Calculated lattice parameter a and bulk modulus of crystals of the Cu3Au type that contain indium

The table gives the lattice parameter a and bulk modulus of 15 crystals of the Cu3Au type that contain indium, all of which I computed at the PBEsol level using GPAW.

\begin{tabular}{lrr}
\hline
crystal & a (Å) & bulk modulus (GPa) \\
\hline
Al3In & 4.200 & 66.59 \\
YIn3 & 4.553 & 64.53 \\
InIr3 & 3.933 & 280.40 \\
NaIn3 & 4.605 & 36.08 \\
ScIn3 & 4.439 & 67.45 \\
Mg3In & 4.442 & 43.65 \\
AlIn3 & 4.536 & 47.57 \\
LaIn3 & 4.695 & 60.00 \\
InPt3 & 3.992 & 227.20 \\
InAg3 & 4.135 & 106.50 \\
InCd3 & 4.429 & 56.57 \\
InCu3 & 3.796 & 132.06 \\
Sc3In & 4.455 & 66.98 \\
LiIn3 & 4.463 & 42.36 \\
MgIn3 & 4.554 & 47.51 \\
\hline
\end{tabular}

A higher bulk modulus mostly goes along with a smaller lattice parameter a in this set. An exception is found for LaIn3 and LiIn3: the bulk modulus of LaIn3 is higher (60.00 GPa against 42.36 GPa), yet its lattice parameter a is larger (4.695 Å against 4.463 Å). The series ScIn3 4.439 Å, YIn3 4.553 Å, LaIn3 4.695 Å shows a steady rise in lattice parameter a from one member to the next.